For 6 crystals that contain indium, the c-axis Drude plasma energy and Fermi velocity listed here were calculated with PBE, using VASP.

| crystal | structure | c-axis Drude plasma energy (eV) | mean Fermi velocity (×10⁵ m/s) |
|---|---|---|---|
| In2Ag | R-3m | 8.536 | 10.84 |
| In3Au | P4/mmm | 7.569 | 9.70 |
| In2Cu | CdI2 type | 6.918 | 10.96 |
| InCuAuSn | P3m1 | 6.399 | 10.17 |
| InNiAuSn | P3m1 | 4.933 | 7.27 |
| InNi2Sb | P-6m2 | 3.908 | 6.04 |

Of the crystals listed, In2Cu has the highest Fermi velocity, 10.96 ×10⁵ m/s, and InNi2Sb the lowest, 6.04 ×10⁵ m/s. As a rule, the Fermi velocity tends to be higher where the c-axis Drude plasma energy is higher. An exception appears with In2Ag and In2Cu. Although In2Ag has the higher c-axis Drude plasma energy (8.536 eV against 6.918 eV), its Fermi velocity of 10.84 ×10⁵ m/s is lower than the 10.96 ×10⁵ m/s of In2Cu.